The values in the table were not taken from experiment but calculated with rev-vdW-DF2 in VASP: they gave the mean nearest-neighbour distance and density of 10 crystals of space group P3m1. The mean atomic mass in the table was not a result of the calculations but followed directly from the formula.

```
crystal	mean nearest-neighbour distance (Å)	mean atomic mass (u)	density (g/cm³)
GeIBr	2.903	93.14	4.78
Nb2W2Te3Se5	2.626	110.93	8.02
SiPbCO	1.944	65.82	7.51
AlAuBi2Se5	2.767	115.20	7.75
Bi2PCl	2.868	121.10	7.15
GeTe	2.783	100.11	5.47
Mn2PBr	2.352	55.19	4.27
VWSe3S	2.473	83.96	7.12
Mo2Sn2Te5Se3	2.802	108.69	6.93
Ti2Te3Se	2.717	92.92	5.93
```

As a rule, though not without exceptions, the crystals with the higher mean atomic mass were also those with the larger mean nearest-neighbour distance. This did not hold for AlAuBi2Se5 and GeIBr. Although the mean atomic mass was higher for AlAuBi2Se5 (115.20 u) than for GeIBr (93.14 u), the mean nearest-neighbour distance of AlAuBi2Se5 (2.767 Å) was smaller than that of GeIBr (2.903 Å).